The following table contains the formation energy and degree of spin polarisation near the Fermi level of 11 crystals that contain nickel. None of the values are measured. They were obtained from calculations with HSE06 in the unnamed code.

```json
[
  {"crystal": "NiAgO2 (R-3m)", "formation energy (eV/atom)": -0.6701, "degree of spin polarisation (%)": 100},
  {"crystal": "CoNiS2 (R-3m)", "formation energy (eV/atom)": -0.4349, "degree of spin polarisation (%)": 86},
  {"crystal": "CoNiSe2 (R-3m)", "formation energy (eV/atom)": -0.2669, "degree of spin polarisation (%)": 78},
  {"crystal": "CoNi (CsCl type)", "formation energy (eV/atom)": -0.0462, "degree of spin polarisation (%)": 65},
  {"crystal": "Ni2Ru2SiGe (P4mm)", "formation energy (eV/atom)": -0.4212, "degree of spin polarisation (%)": 51},
  {"crystal": "NiRuGe (P4/nmm)", "formation energy (eV/atom)": -0.2746, "degree of spin polarisation (%)": 47},
  {"crystal": "LiNi8 (I4/mmm)", "formation energy (eV/atom)": -0.0408, "degree of spin polarisation (%)": 39},
  {"crystal": "Fe2NiPt5 (I4/mmm)", "formation energy (eV/atom)": -0.4895, "degree of spin polarisation (%)": 36},
  {"crystal": "Al2CoNi (Heusler)", "formation energy (eV/atom)": -0.6967, "degree of spin polarisation (%)": 22},
  {"crystal": "MnCo5Ni2 (I4/mmm)", "formation energy (eV/atom)": -0.2281, "degree of spin polarisation (%)": 9},
  {"crystal": "Al2Ni5Pt (I4/mmm)", "formation energy (eV/atom)": -0.5811, "degree of spin polarisation (%)": 0}
]
```

Of all the entries, Al2CoNi shows the lowest formation energy and LiNi8 the highest, with values of -0.6967 eV/atom and -0.0408 eV/atom respectively. Sorting the crystals by degree of spin polarisation near the Fermi level reveals no consistent pattern in their formation energy.